Table lists 15 crystals that contain calcium with band gap, mean nearest-neighbour distance and density, calculated with rSCAN in VASP 6.6.1. Mean atomic mass is not a calculated result. It follows from the formula.

```json
[
  {"crystal": "CaCO3", "structure": "R-3c", "mean atomic mass (u)": 20.0, "band gap (eV)": 5.72, "mean nearest-neighbour distance (Å)": 1.501, "density (g/cm³)": 2.728},
  {"crystal": "BaCaMg4P4", "structure": "P2/m", "mean atomic mass (u)": 39.9, "band gap (eV)": 1.55, "mean nearest-neighbour distance (Å)": 2.682, "density (g/cm³)": 2.837},
  {"crystal": "CaGeS2", "structure": "R-3m", "mean atomic mass (u)": 44.2, "band gap (eV)": 1.89, "mean nearest-neighbour distance (Å)": 2.775, "density (g/cm³)": 3.381},
  {"crystal": "CaZnSeS", "structure": "P3m1", "mean atomic mass (u)": 54.1, "band gap (eV)": 2.27, "mean nearest-neighbour distance (Å)": 2.494, "density (g/cm³)": 3.384},
  {"crystal": "CaSnS2", "structure": "R-3m", "mean atomic mass (u)": 55.7, "band gap (eV)": 1.53, "mean nearest-neighbour distance (Å)": 2.870, "density (g/cm³)": 3.836},
  {"crystal": "Ca2ScNbO6", "structure": "P4/mmm", "mean atomic mass (u)": 31.4, "band gap (eV)": 1.64, "mean nearest-neighbour distance (Å)": 2.116, "density (g/cm³)": 4.002},
  {"crystal": "BaCa3Sb2O", "structure": "I4mm", "mean atomic mass (u)": 73.9, "band gap (eV)": 1.07, "mean nearest-neighbour distance (Å)": 2.778, "density (g/cm³)": 4.289},
  {"crystal": "CaMgPb2P4", "structure": "I-4", "mean atomic mass (u)": 75.3, "band gap (eV)": 0.76, "mean nearest-neighbour distance (Å)": 2.616, "density (g/cm³)": 4.372},
  {"crystal": "BaSr2CaSb2O", "structure": "I4mm", "mean atomic mass (u)": 87.5, "band gap (eV)": 1.21, "mean nearest-neighbour distance (Å)": 2.828, "density (g/cm³)": 4.622},
  {"crystal": "Ca3Ag3SbAsP", "structure": "P-6", "mean atomic mass (u)": 74.6, "band gap (eV)": 0.00, "mean nearest-neighbour distance (Å)": 2.825, "density (g/cm³)": 5.622},
  {"crystal": "Ba4CaO5", "structure": "I4/m", "mean atomic mass (u)": 66.9, "band gap (eV)": 2.54, "mean nearest-neighbour distance (Å)": 2.565, "density (g/cm³)": 5.652},
  {"crystal": "CaAgGe", "structure": "P-62m", "mean atomic mass (u)": 73.5, "band gap (eV)": 0.00, "mean nearest-neighbour distance (Å)": 2.849, "density (g/cm³)": 5.700},
  {"crystal": "CaCdO2", "structure": "P4/mmm", "mean atomic mass (u)": 46.1, "band gap (eV)": 0.97, "mean nearest-neighbour distance (Å)": 2.373, "density (g/cm³)": 5.704},
  {"crystal": "CaTi2PbO6", "structure": "P4/mmm", "mean atomic mass (u)": 43.9, "band gap (eV)": 2.31, "mean nearest-neighbour distance (Å)": 2.094, "density (g/cm³)": 6.198},
  {"crystal": "BaCaHf2O6", "structure": "Amm2", "mean atomic mass (u)": 63.0, "band gap (eV)": 4.28, "mean nearest-neighbour distance (Å)": 2.154, "density (g/cm³)": 7.488}
]
```

CaSnS2 has the largest mean nearest-neighbour distance in the table, 2.870 Å. CaCO3 has the smallest, 1.501 Å. Crystals with a larger band gap mostly have a smaller mean nearest-neighbour distance. CaGeS2 vs CaCdO2: the band gap of CaGeS2 is larger (1.89 eV vs 0.97 eV), its mean nearest-neighbour distance larger (2.775 Å vs 2.373 Å). Contrary to the trend.